The values of band gap and surface energy below were calculated, not measured. They cover 11 films that contain gallium and were obtained with PBEsol in VASP.

| crystal | crystal structure | film | band gap (eV) | surface energy (J/m²) |
|---|---|---|---|---|
| Ga2O3(0001) | R-3c | 6.7 Å | 3.11 | 1.023 |
| GaAlN2(010) | Pmc2_1 | 16.3 Å | 2.36 | 1.840 |
| GaN(110) | zinc blende | 8.0 Å | 1.54 | 1.956 |
| AlGaPN(11-20) | P3m1 | 5.3 Å | 1.01 | 0.729 |
| Al4GaSb2P3(11-20) | R3m | 8.1 Å | 0.80 | 0.621 |
| AlGaInP3(110) | C222_1 | 10.6 Å | 0.72 | 1.309 |
| Ga3SbAs2(010) | Imm2 | 18.6 Å | 0.49 | 0.692 |
| GaInAs2(100) | Pmn2_1 | 6.2 Å | 0.45 | 0.626 |
| Al2Ga3Sb4P(100) | Imm2 | 8.5 Å | 0.34 | 0.609 |
| Sc3Ga2N5(001) | C2/m | 4.9 Å | 0.00 | 1.977 |
| Ga3In2As5(100) | C2 | 4.6 Å | 0.00 | 0.914 |

Between the surface energy and the band gap, this table shows no clear connection. Averaged over the 4 crystals that contain nitrogen, the surface energy is 1.625 J/m². The remaining crystals give 0.828 J/m².

The surface energy hardly separates GaN(110) (1.956 J/m²) from Sc3Ga2N5(001) (1.977 J/m²). The band gap does, at 1.54 eV and 0.00 eV. The surface energy ranges from 0.609 J/m² for Al2Ga3Sb4P(100) to 1.977 J/m² for Sc3Ga2N5(001).